Computed outward shift of the neighbours and maximum atomic spin moment in point defects in crystals that contain germanium

I ran PBEsol calculations in VASP 6.6.1 for 15 point defects in crystals that contain germanium. The table gives the resulting outward shift of the neighbours and maximum atomic spin moment for each of them.

<table>
<tr><th>crystal</th><th>crystal structure</th><th>defect</th><th>mean outward shift of neighbours (Å)</th><th>max. spin moment of an atom (μB)</th></tr>
<tr><td>CrGeTe3</td><td>–</td><td>Te-on-Cr antisite, sheet, cell of 30 atoms</td><td>0.3</td><td>2.86</td></tr>
<tr><td>Ge2SiN4</td><td>Imma</td><td>Ge vacancy (4-fold site), cell of 27 atoms</td><td>0.3</td><td>0.00</td></tr>
<tr><td>GeFe2O4</td><td>spinel</td><td>Ge vacancy, cell of 27 atoms</td><td>0.3</td><td>3.65</td></tr>
<tr><td>Mg2GeSnO6</td><td>R3</td><td>Sn vacancy, cell of 39 atoms</td><td>0.2</td><td>0.50</td></tr>
<tr><td>Mg2TiGeO6</td><td>R3</td><td>Mg vacancy (site 2 of 2), cell of 39 atoms</td><td>0.1</td><td>0.29</td></tr>
<tr><td>GeSn3O8</td><td>Cmmm</td><td>Sn vacancy (site 1 of 2), cell of 23 atoms</td><td>0.1</td><td>0.47</td></tr>
<tr><td>Si3Ge3N8</td><td>R-3m</td><td>Ge vacancy (6-fold site), cell of 27 atoms</td><td>0.1</td><td>0.39</td></tr>
<tr><td>MnAlGe</td><td>P4/nmm</td><td>Al-on-Mn antisite, cell of 24 atoms</td><td>0.0</td><td>2.04</td></tr>
<tr><td>Ge3N4</td><td>P6_3/m</td><td>Ge vacancy, cell of 27 atoms</td><td>0.0</td><td>0.71</td></tr>
<tr><td>Ti2Pt2SiGe</td><td>R3m</td><td>Ti-on-Pt antisite (next to 1 Ge, 3 Si and 4 Ti), cell of 24 atoms</td><td>0.0</td><td>1.13</td></tr>
<tr><td>K3AuGe4</td><td>Pmmn</td><td>Au-on-Ge antisite (site 2 of 2), cell of 32 atoms</td><td>0.0</td><td>0.10</td></tr>
<tr><td>Fe3Ge</td><td>Cu3Au type</td><td>Fe vacancy, cell of 31 atoms</td><td>0.0</td><td>2.17</td></tr>
<tr><td>MgGeN2</td><td>P3m1</td><td>Mg vacancy, −2.25% biaxial strain in the (0001) plane, cell of 35 atoms</td><td>0.0</td><td>0.39</td></tr>
<tr><td>Si5GeN8</td><td>Pm</td><td>N vacancy (site 2 of 8), cell of 27 atoms</td><td>-0.1</td><td>0.20</td></tr>
<tr><td>GeO2</td><td>P4_12_12</td><td>Ge vacancy, cell of 23 atoms</td><td>-0.4</td><td>0.81</td></tr>
</table>

Among these crystals, knowing the maximum atomic spin moment tells me little about the outward shift of the neighbours. I split the table into the 5 crystals that contain nitrogen and the remaining ones. Their mean maximum atomic spin moments are 0.34 μB and 1.40 μB.